This table contains calculated values of the density of states near the Fermi level, mean nearest-neighbour distance, Fermi velocity and density for 15 crystals of space group P4/mmm. The calculations were made with r2SCAN in GPAW.

```
crystal   DOS within 0.2 eV of the Fermi level (states/eV per atom)  mean nearest-neighbour distance (Å)  mean Fermi velocity (×10⁵ m/s)  density (g/cm³)
TiVN2                                                           0.6                                2.087                            4.98              5.8
TaNbC2                                                          0.3                                2.235                            8.96             11.1
ZrHfB2                                                          0.5                                2.435                            6.86              8.4
ZnRu2Ge                                                         1.0                                2.576                            3.77             10.5
Al2RhRu                                                         0.3                                2.586                            6.50              8.0
TiAlRh2                                                         0.7                                2.645                            3.37              8.2
CoPt                                                            0.8                                2.664                            4.64             15.7
AlW                                                             0.5                                2.706                            8.05             11.4
ReW3                                                            0.6                                2.729                            5.75             19.6
Ti3Ga                                                           1.1                                2.763                            2.85              5.4
Ti2AlGa                                                         0.7                                2.796                            4.04              5.1
NbIr                                                            0.8                                2.801                            6.42             14.9
HfW                                                             0.9                                2.823                            4.98             16.1
ZnPbTeS                                                         0.3                                2.865                            5.81              7.0
CdSnTeSe                                                        0.2                                2.991                            7.48              6.6
```

A tendency is seen for the Fermi velocity to be lower in crystals whose density of states near the Fermi level is higher. This does not hold for NbIr and TiVN2. The density of states near the Fermi level of NbIr is higher, 0.8 states/eV per atom against 0.6 states/eV per atom, while its Fermi velocity is higher, 6.42 ×10⁵ m/s against 4.98 ×10⁵ m/s. Crystals that contain titanium, 4 in number, have a mean Fermi velocity of 3.81 ×10⁵ m/s. For the others the mean is 6.29 ×10⁵ m/s.